**Computed surface energy, band gap and mean nearest-neighbour distance of films with (110) faces that contain calcium**

The table below lists surface energy, band gap and mean nearest-neighbour distance for 7 films with (110) faces that contain calcium, all calculated with PBEsol in the unnamed plane-wave code.

| crystal | crystal structure | film | surface energy (J/m²) | band gap (eV) | mean nearest-neighbour distance (Å) |
|---|---|---|---|---|---|
| BaSrCa8(110) | P4/m | 18.6 Å | 0.6 | 0.0 | 3.841 |
| SrCaSbI(110) | P4/mmm | 6.6 Å | 0.3 | 0.8 | 3.170 |
| SrCaTe2(110) | P4/mmm | 12.9 Å | 0.3 | 1.6 | 3.173 |
| Ca2Ti2MnO8(110) | C2/m | 15.6 Å | 1.0 | 1.7 | 1.927 |
| CaS(110) | rock salt | 10.0 Å | 1.0 | 1.9 | 2.747 |
| Ca3CdO4(110) | P4/mmm | 11.9 Å | 0.7 | 1.9 | 2.328 |
| Ca2Ge3O8(110) | C2/m | 10.3 Å | 1.0 | 3.0 | 1.891 |

Ca2Ge3O8(110) comes out on top for band gap with 3.0 eV, while BaSrCa8(110) sits at the bottom with 0.0 eV. Sorting by mean nearest-neighbour distance mostly sorts by band gap in reverse: crystals with a larger mean nearest-neighbour distance generally show a smaller band gap.

CaS(110) goes against this: its mean nearest-neighbour distance is larger than that of Ca2Ti2MnO8(110) (2.747 Å against 1.927 Å), yet its band gap is larger (1.9 eV against 1.7 eV). The 3 crystals that contain strontium have a mean band gap of 0.8 eV, against 2.1 eV for the rest. Look at Ca2Ti2MnO8(110) and Ca2Ge3O8(110): with mean nearest-neighbour distance at 1.927 Å and 1.891 Å they are close, yet the band gap is 1.7 eV for one and 3.0 eV for the other.